In this experiment the band gap and electron affinity of 15 films with (110) faces were computed with PBEsol+D3(BJ), and GPAW was used for all runs. The table collects the results. Before these calculations, the crystal structures had been relaxed with PBEsol.

```
crystal         crystal structure                     film  band gap (eV)  electron affinity (eV)
Cd2As2O7(110)                C2/m                   16.4 Å           1.78                   5.324
MgSiAs2(110)                I-42d                    6.3 Å           0.37                   4.729
Al7As5P2(110)                   –   14 Å, P at the surface           0.72                   4.695
AlAs(110)                       –  14 Å, As at the surface           0.74                   4.614
Al7Sb2As5(110)                  –  14 Å, Sb at the surface           0.20                   4.540
GaN(110)              zinc blende                   11.1 Å           1.65                   4.199
LiInSe2(110)                I-42d                    6.3 Å           1.81                   3.749
AlAgS2(110)                 I-42d                    4.0 Å           2.66                   3.665
Be3Te2O(110)                    –   12 Å, O at the surface           0.68                   3.547
InAs(110)             zinc blende                    4.3 Å           1.57                   3.461
SiO2(110)                  C222_1                    4.4 Å           5.52                   2.834
CaGeN2(110)                 I-42d                    5.7 Å           1.77                   2.630
BeTe(110)                       –  12 Å, Te at the surface           3.36                   2.087
Na4H3F(110)                P4/mmm                   11.8 Å           3.47                   0.796
Na2HF(110)                 P4/mmm                    4.7 Å           3.89                   0.718
```

As a rule, where the electron affinity is larger, the band gap is smaller. The tendency does not hold for Cd2As2O7(110) compared with Be3Te2O(110). With 5.324 eV its electron affinity is larger than the 3.547 eV of Be3Te2O(110), while its band gap of 1.78 eV is larger than 0.68 eV. The 6 crystals that contain arsenic have a mean band gap of 0.90 eV, the others one of 2.76 eV.